Included here are 7 crystals that contain tin, each with its formation energy, maximum zone-centre phonon frequency without LO shift and mean nearest-neighbour distance. The calculations were carried out in VASP at the r2SCAN level.

```
crystal,formation energy (eV/atom),"max. phonon at Γ, no LO shift (cm⁻¹)",mean nearest-neighbour distance (Å)
Si2GeSn (R3m),0.13,390.2,2.4520
Ni2CuSn (Heusler),-0.12,228.2,2.5622
SiSn (zinc blende),0.15,349.1,2.6047
GeSn (wurtzite),0.05,238.5,2.6489
ZrFe2Sn (Heusler),-0.04,250.1,2.6843
CdSnSeS (R3m),-0.52,197.1,2.8304
SnAs (rock salt),-0.07,82.5,2.8715
```

The values of formation energy span from -0.52 eV/atom (CdSnSeS) up to 0.15 eV/atom (SiSn). In most cases, the entries with a higher maximum zone-centre phonon frequency without LO shift are also those with a higher formation energy. The trend does not hold for Si2GeSn and SiSn. Although Si2GeSn has the higher maximum zone-centre phonon frequency without LO shift of the two (390.2 cm⁻¹ versus 349.1 cm⁻¹), its formation energy of 0.13 eV/atom is lower than that of SiSn (0.15 eV/atom).